Calculated formation energy, volume per atom and minimum direct gap of crystals that contain silver

In this table you will find 10 crystals that contain silver. I computed their formation energy, volume per atom and minimum direct gap with LDA, running VASP. Volumes calculated with LDA are usually slightly smaller than measured, so the densities end up slightly too high.

<table>
<tr><th>crystal</th><th>structure</th><th>formation energy (eV/atom)</th><th>volume per atom (Å³)</th><th>minimum direct gap (eV)</th></tr>
<tr><td>Ag2GeS3</td><td>Cc</td><td>-0.29</td><td>20.8</td><td>0.3</td></tr>
<tr><td>Cu5AgCl6</td><td>P3m1</td><td>-0.53</td><td>18.5</td><td>0.4</td></tr>
<tr><td>AlGaAg2Te4</td><td>I-4</td><td>-0.25</td><td>29.1</td><td>0.7</td></tr>
<tr><td>ZnAg2SiSe4</td><td>I-4</td><td>-0.33</td><td>22.8</td><td>0.7</td></tr>
<tr><td>YInAg2Te4</td><td>I-4</td><td>-0.41</td><td>33.3</td><td>1.1</td></tr>
<tr><td>AgTcO4</td><td>I4_1/a</td><td>-1.38</td><td>12.2</td><td>1.2</td></tr>
<tr><td>YInAg2S4</td><td>I-4</td><td>-0.85</td><td>24.0</td><td>1.4</td></tr>
<tr><td>BaAgTeF</td><td>P4/nmm</td><td>-2.09</td><td>22.9</td><td>1.6</td></tr>
<tr><td>AgBiF4</td><td>R-3m</td><td>-2.05</td><td>14.5</td><td>2.2</td></tr>
<tr><td>AlAgH2CO5</td><td>Imma</td><td>-1.81</td><td>9.5</td><td>2.6</td></tr>
</table>

At one end of the range in formation energy stands AlGaAg2Te4 with -0.25 eV/atom, at the other BaAgTeF with -2.09 eV/atom. On the whole, crystals with a larger minimum direct gap have a lower formation energy, though the rule is not strict. I would point to AlAgH2CO5 and BaAgTeF as a case that goes against this. Although AlAgH2CO5 has the larger minimum direct gap (2.6 eV, compared with 1.6 eV), its formation energy (-1.81 eV/atom) is higher than that of BaAgTeF (-2.09 eV/atom).